For 11 tantalum vacancies, maximum shift of a host atom, density of states near the Fermi level and outward shift of the neighbours were calculated with PBEsol in VASP, and the table gives the results.

| crystal | crystal structure | defect | max. shift of a host atom (Å) | DOS within 0.4 eV of the Fermi level (states/eV per atom) | mean outward shift of neighbours (Å) |
|---|---|---|---|---|---|
| TiTa3Nb2C3 | Cm | Ta vacancy (site 3 of 3), cell of 26 atoms | 0.098 | 0.530 | 0.08 |
| TaIr3 | Cu3Au type | Ta vacancy, cell of 31 atoms | 0.018 | 0.638 | -0.02 |
| TaMoS4 | – | Ta vacancy, sheet, cell of 35 atoms | 0.128 | 0.546 | -0.07 |
| TiTaAl6 | P4/mmm | Ta vacancy, cell of 31 atoms | 0.132 | 0.322 | -0.01 |
| Ta2NbWC4 | P3m1 | Ta vacancy (site 1 of 2), cell of 31 atoms | 0.166 | 0.255 | 0.03 |
| TaW2N3 | R32 | Ta vacancy, cell of 23 atoms | 0.068 | 0.311 | 0.04 |
| Ta5Si3 | I4/mcm | Ta vacancy (11-fold site), cell of 31 atoms | 0.236 | 0.352 | -0.04 |
| TaSi2 | P6_222 | Ta vacancy, cell of 26 atoms | 0.168 | 0.292 | -0.07 |
| TiTaSi2 | P-6m2 | Ta vacancy, cell of 35 atoms | 0.148 | 0.541 | -0.10 |
| TaWMo2 | Heusler | Ta vacancy, cell of 31 atoms | 0.048 | 0.637 | -0.05 |
| Ta3Ni2Si | Fd-3m | Ta vacancy, cell of 23 atoms | 0.066 | 0.873 | -0.03 |

- The Ta vacancy in Ta3Ni2Si has the highest density of states near the Fermi level in the table, 0.873 states/eV per atom. The lowest belongs to the Ta vacancy in Ta2NbWC4, with 0.255 states/eV per atom.
- A larger maximum shift of a host atom tends to go with a lower density of states near the Fermi level, with some exceptions.
- The tendency fails for the Ta vacancy in TiTaSi2 and the Ta vacancy in TaW2N3: maximum shift of a host atom 0.148 Å against 0.068 Å, density of states near the Fermi level 0.541 states/eV per atom against 0.311 states/eV per atom. The crystal with the larger maximum shift of a host atom, the Ta vacancy in TiTaSi2, has the higher density of states near the Fermi level.
- The tendency likewise fails for the Ta vacancy in Ta5Si3 against the Ta vacancy in Ta2NbWC4: a larger maximum shift of a host atom (0.236 Å against 0.166 Å) goes with a higher density of states near the Fermi level (0.352 states/eV per atom against 0.255 states/eV per atom).